# Computed maximum shift of a host atom and defect formation energy of point defects in crystals that contain carbon

Below are the maximum shift of a host atom and defect formation energy of 9 point defects in crystals that contain carbon. These were computed, not measured. We used PET-OMat-S as run in UPET.

```
crystal,crystal structure,defect,max. shift of a host atom (Å),defect formation energy (eV)
GeC,wurtzite,"H interstitial, cell of 49 atoms",0.53,1.80
NbSiC2,P6_3mc,"C-on-Si antisite, cell of 32 atoms",0.33,4.07
AlInTeC,R3m,"In interstitial, cell of 29 atoms",0.26,2.30
TiWSi3C5,P3m1,"Si vacancy (site 3 of 3), cell of 39 atoms",0.23,4.86
Hf5NbAl2C4,P3m1,"C interstitial, cell of 37 atoms",0.14,0.44
Ti5C2N3,C2/m,"C vacancy, cell of 29 atoms",0.10,1.01
Zr3TaC4,R-3m,"H interstitial, cell of 33 atoms",0.10,0.75
TiTaC2,R-3m,"Ti vacancy, cell of 31 atoms",0.06,6.76
HfWCN,P3m1,"N vacancy, cell of 35 atoms",0.02,4.03
```

The largest maximum shift of a host atom belonged to the H interstitial in GeC. It came to 0.53 Å. The smallest belonged to the N vacancy in HfWCN, at 0.02 Å. Knowing the defect formation energy did not help to predict the maximum shift of a host atom here. The two were not clearly related. Compare the C-on-Si antisite in NbSiC2 with the N vacancy in HfWCN. Their defect formation energy values were close, 4.07 eV and 4.03 eV. Their maximum shift of a host atom values, 0.33 Å and 0.02 Å, were clearly apart. Neutral defects were used. Each energy counted atoms as exchanged with the pure elements.